The table below covers 11 crystals of three elements and gives the minimum optical phonon frequency and mean nearest-neighbour distance of each. PBEsol calculations in Quantum ESPRESSO 7.5 supply every value.

```
crystal   structure  min. optical phonon at Γ (cm⁻¹)  mean nearest-neighbour distance (Å)
K4HgP2         R-3m                            51.53                                2.882
TiTaMo         I4mm                           138.91                                2.710
Ti2AlCu      P4/mmm                           160.60                                2.694
AlCu2Ag       P-3m1                            73.83                                2.582
Ti2TaSi6       C222                           117.64                                2.551
Cd4SeS3        P3m1                            29.32                                2.539
TiAlCu2        P4mm                           182.10                                2.524
Zn4SeS3        P3m1                            47.32                                2.329
Al4AsN3       P-43m                           190.61                                2.011
Li3OF         Pm-3m                          −181.41                                1.975
Al3InN4        P3m1                            93.97                                1.914
```

At 190.61 cm⁻¹, the minimum optical phonon frequency of Al4AsN3 is the highest in the table. Li3OF sits at the other end with −181.41 cm⁻¹. The mean nearest-neighbour distance and the minimum optical phonon frequency show no clear relation in this table. Al4AsN3 and Li3OF match closely in mean nearest-neighbour distance (2.011 Å against 1.975 Å) and still differ clearly in minimum optical phonon frequency (190.61 cm⁻¹ against −181.41 cm⁻¹). The mean minimum optical phonon frequency is 140.22 cm⁻¹ among the 5 crystals that contain aluminium and 33.88 cm⁻¹ among the others. In the table of phonon frequencies, the minus sign denotes an imaginary frequency. A structure with an imaginary frequency is not stable as it stands.